This table holds calculated values of the band gap and lattice parameter a for 6 crystals of space group P-4m2 that contain phosphorus. All calculations used r2SCAN and were run in GPAW.

\begin{tabular}{lrr}
\hline
crystal & band gap (eV) & a (Å) \\
\hline
Ga4As3P & 1.25 & 3.981 \\
Al2SbP & 0.99 & 4.113 \\
Al4SbP2N & 0.56 & 3.824 \\
InBP2 & 0.48 & 3.583 \\
BSbP2 & 0.00 & 3.116 \\
In3BP2N2 & 0.00 & 3.552 \\
\hline
\end{tabular}

In most cases, the crystal with the larger band gap also has the larger lattice parameter a. An example that does not fit is Ga4As3P, whose band gap (1.25 eV) is larger than that of Al2SbP (0.99 eV), although its lattice parameter a (3.981 Å) is smaller than that of Al2SbP (4.113 Å). If we take only the 3 crystals that contain boron, the mean lattice parameter a is 3.417 Å, compared with 3.973 Å for the remaining ones.